The table below lists the distance to the site's neighbours, change in volume per atom and substitution energy of 8 point defects in crystals that contain gallium. I calculate all values with PET-OMat-S in UPET.

| crystal | crystal structure | defect | mean distance to neighbours (Å) | change in volume (%) | substitution energy (eV) |
|---|---|---|---|---|---|
| Al5Ga2InN8 | P-42m | Sn-doped, cell of 32 atoms | 2.064 | 2.37 | 3.9 |
| Ga3InN4 | P3m1 | Cd-doped, cell of 32 atoms | 2.203 | 2.46 | 3.1 |
| AlGa7N8 | Cm | P-doped, cell of 48 atoms | 2.224 | 2.65 | 2.2 |
| GaIn3P4 | Amm2 | Sn-doped, −0.75% biaxial strain in the (001) plane, cell of 32 atoms | 2.563 | 1.02 | 0.9 |
| MnGa4 | Im-3m | Sn-doped, cell of 30 atoms | 2.516 | 1.41 | 0.8 |
| GaAl3As4 | P2/m | Si-doped, cell of 32 atoms | 2.602 | -0.28 | 0.7 |
| Ga3Sb2As | P3m1 | Se-doped, cell of 24 atoms | 2.680 | 1.40 | -0.1 |
| GaN | wurtzite | Zr-doped, cell of 36 atoms | 2.069 | 1.78 | -1.3 |

The distance to the site's neighbours ranges from 2.064 Å for Sn-doped Al5Ga2InN8 up to 2.680 Å for Se-doped Ga3Sb2As. I see a tendency for the change in volume per atom to be smaller in crystals whose distance to the site's neighbours is larger.

P-doped AlGa7N8 and Sn-doped Al5Ga2InN8 go against this: P-doped AlGa7N8 has the larger distance to the site's neighbours (2.224 Å against 2.064 Å), yet its change in volume per atom is larger, 2.65 % against 2.37 %. Of the crystals in the table, 4 contain nitrogen. Their mean distance to the site's neighbours is 2.140 Å, against 2.590 Å for the others. The defects are neutral, and their energies refer to atoms exchanged with the pure elements.